### Crystals of space group P-31c, formation energy, maximum atomic spin moment and lattice parameter a

Here are formation energy, maximum atomic spin moment and lattice parameter a for 8 crystals of space group P-31c. All values come from PBE+U calculations run in VASP 6.6.1.

```
crystal    formation energy (eV/atom)  max. spin moment of an atom (μB)  a (Å)
CaMnZnF6                        -3.27                              4.68   5.45
NaCrCdF6                        -2.88                              2.91   5.52
NaMgNiF6                        -2.78                              2.33   5.24
LiVPdF6                         -2.62                              1.80   5.21
MnCrCuF6                        -2.56                              4.68   5.34
LiFeHgF6                        -2.48                              4.42   5.25
LiCrPtF6                        -2.37                              2.86   5.21
Na5MnSbO6                       -1.69                              4.62   5.88
```

Splitting the table: the 3 crystals that contain manganese average 4.66 μB in maximum atomic spin moment, the rest 2.86 μB. On the whole, crystals with a larger maximum atomic spin moment also have a larger lattice parameter a, though not every pair follows this. Compare MnCrCuF6 with NaCrCdF6: maximum atomic spin moment is 4.68 μB and 2.91 μB, lattice parameter a is 5.34 Å and 5.52 Å. So MnCrCuF6 has the larger maximum atomic spin moment but the smaller lattice parameter a.